**Table of mean nearest-neighbour distance, formation energy and Fermi velocity for crystals that contain platinum**

The table contains 13 crystals that contain platinum together with their mean nearest-neighbour distance, formation energy and Fermi velocity, which were calculated with PBE in GPAW.

| crystal | structure | mean nearest-neighbour distance (Å) | formation energy (eV/atom) | mean Fermi velocity (×10⁵ m/s) |
|---|---|---|---|---|
| ScPt3 | Cu3Au type | 2.8319 | −1.0321 | 3.770 |
| BaPtSb | P-6m2 | 2.9835 | −0.9368 | 4.911 |
| VPt2 | Immm | 2.7066 | −0.5411 | 4.462 |
| PtTeSe | P3m1 | 2.6267 | −0.3764 | 4.874 |
| PtMo | Pmma | 2.7506 | −0.3202 | 3.619 |
| TaAl2Pt | I4/mmm | 2.8180 | −0.2957 | 3.482 |
| AlAgPtIr | P4mm | 2.6856 | −0.2106 | 4.594 |
| MnFePdPt | Pmmm | 2.6977 | −0.1470 | 3.082 |
| FeNiPtMo | P4mm | 2.6048 | −0.1178 | 3.151 |
| CuPt | CsCl type | 2.6213 | −0.0882 | 3.067 |
| CuPt | Cmmm | 2.6181 | −0.0880 | 7.313 |
| CdPtAs2 | R3m | 2.4665 | 0.0461 | 5.868 |
| HgPtAs2 | R3m | 2.4735 | 0.1102 | 6.082 |

HgPtAs2 came out with the highest formation energy, 0.1102 eV/atom, and ScPt3 with the lowest formation energy, −1.0321 eV/atom. When the crystals were compared, those with a higher formation energy mostly had a smaller mean nearest-neighbour distance. TaAl2Pt and VPt2 went against this. With −0.2957 eV/atom, TaAl2Pt had a higher formation energy than VPt2, which had −0.5411 eV/atom. Even so, the mean nearest-neighbour distance of TaAl2Pt, 2.8180 Å, was larger than that of VPt2, 2.7066 Å.